The table below lists surface energy, mean nearest-neighbour distance, band gap and ionisation energy for 16 films that contain tin. All values were calculated with PBE in VASP 6.6.1.

| crystal | crystal structure | film | surface energy (J/m²) | mean nearest-neighbour distance (Å) | band gap (eV) | ionisation energy (eV) |
|---|---|---|---|---|---|---|
| GeSnO4(110) | I4_1md | 7.0 Å | 0.817 | 1.91 | 1.68 | 8.0 |
| TiSnO4(110) | I4_1md | 9.5 Å | 0.764 | 1.92 | 2.28 | 7.7 |
| SnO2(110) | I-42d | 6.2 Å | 0.448 | 2.02 | 1.69 | 7.7 |
| CdSnO3(001) | C2/m | 7.2 Å | 0.807 | 2.07 | 1.26 | 7.6 |
| Cd2Sn3O8(100) | C2/m | 10.6 Å | 0.445 | 2.10 | 1.51 | 6.3 |
| Sr2TiSnO6(100) | P4/mbm | 11.3 Å | 0.892 | 2.05 | 2.26 | 6.2 |
| SnS2(001) | Fd-3m | 5.3 Å | 0.280 | 2.50 | 1.16 | 5.9 |
| ZnSnN2(11-20) | R3m | 5.1 Å | 1.216 | 1.98 | 0.25 | 5.2 |
| Si3SnC4(11-20) | R3m | 6.4 Å | 2.074 | 1.86 | 0.51 | 5.2 |
| Sn3Te2Se(11-20) | P-3m1 | 8.9 Å | 0.196 | 2.90 | 0.64 | 4.6 |
| SnPb2SeS2(010) | Cm | 8.5 Å | 0.193 | 2.74 | 1.10 | 4.5 |
| GeSn2C(11-20) | P3m1 | 7.9 Å | 0.347 | 2.29 | 0.36 | 4.5 |
| SnTe(001) | rock salt | 9.6 Å | 0.196 | 3.10 | 0.37 | 4.2 |
| ZrHfNi2Sn2(11-20) | R3m | 4.3 Å | 1.655 | 2.50 | 0.28 | 4.1 |
| Ba2SnO4(001) | I4/mmm | 6.7 Å | 0.463 | 2.31 | 2.13 | 3.5 |
| Mg2Sn(111) | antifluorite | 15.7 Å | 0.437 | 2.90 | 0.16 | 3.3 |

Ionisation energy and mean nearest-neighbour distance mostly move in opposite directions. Where the ionisation energy is higher, the mean nearest-neighbour distance is usually smaller. CdSnO3(001) is one case that doesn't fit. Its ionisation energy of 7.6 eV is higher than the 5.2 eV of Si3SnC4(11-20). Its mean nearest-neighbour distance of 2.07 Å is larger than the 1.86 Å of Si3SnC4(11-20). Averaged over the 7 crystals that contain oxygen, the ionisation energy is 6.7 eV. For the rest it is 4.6 eV.